The table lists mean nearest-neighbour distance and density of states near the Fermi level for 9 crystals of space group P-6m2 that contain carbon, calculated with r2SCAN+SOC in the unnamed code.

| crystal | mean nearest-neighbour distance (Å) | DOS within 0.2 eV of the Fermi level (states/eV per atom) |
|---|---|---|
| W3Mo2C5 | 2.196 | 0.2 |
| TiTaC2 | 2.109 | 0.3 |
| Nb4MoC2N3 | 2.216 | 0.3 |
| Nb4WC2N3 | 2.217 | 0.3 |
| TaSiC2 | 2.014 | 0.4 |
| Ta2W3C5 | 2.205 | 0.4 |
| TaNb4C2N3 | 2.224 | 0.4 |
| Nb4VC2N3 | 2.194 | 0.5 |
| V2W3C5 | 2.154 | 0.5 |

No pattern connecting mean nearest-neighbour distance and density of states near the Fermi level emerges from this table. The largest mean nearest-neighbour distance belongs to TaNb4C2N3, at 2.224 Å, and the smallest mean nearest-neighbour distance to TaSiC2, at 2.014 Å. For W3Mo2C5, the mean nearest-neighbour distance is 2.196 Å and the density of states near the Fermi level is 0.2 states/eV per atom. For Nb4VC2N3, they are 2.194 Å and 0.5 states/eV per atom. The mean nearest-neighbour distances nearly agree, while the densities of states near the Fermi level do not.